### Elastic constant C11, Young's modulus and Debye temperature for crystals with the cubic perovskite structure

This data set lists the elastic constant C11, Young's modulus and Debye temperature of 10 crystals with the cubic perovskite structure. All values were calculated with PBEsol in the unnamed plane-wave code.

| crystal | C11 (GPa) | Young's modulus (GPa) | elastic Debye temperature (K) |
|---|---|---|---|
| BaSnO3 | 284.37 | 239.1 | 501.4 |
| CsSrI3 | 36.28 | 17.2 | 116.2 |
| BaZrO3 | 323.86 | 245.0 | 533.9 |
| SrGeO3 | 317.93 | 311.2 | 668.7 |
| TiBiO3 | 308.21 | 130.6 | 347.3 |
| CaSiO3 | 378.24 | 395.6 | 977.2 |
| KPdF3 | 134.28 | 55.7 | 289.2 |
| CsZnF3 | 112.09 | 92.5 | 337.9 |
| CsSnBr3 | 52.77 | 24.7 | 146.8 |
| ZrCdO3 | 327.38 | 165.2 | 444.4 |

There is a broad tendency for a higher Young's modulus to go with a higher elastic constant C11. SrGeO3 and ZrCdO3 go against this tendency. The Young's modulus of SrGeO3 is higher (311.2 GPa compared with 165.2 GPa), but its elastic constant C11, at 317.93 GPa, is lower than the 327.38 GPa of ZrCdO3. The mean elastic constant C11 is 323.33 GPa for the 6 crystals that contain oxygen and 83.86 GPa for those that do not.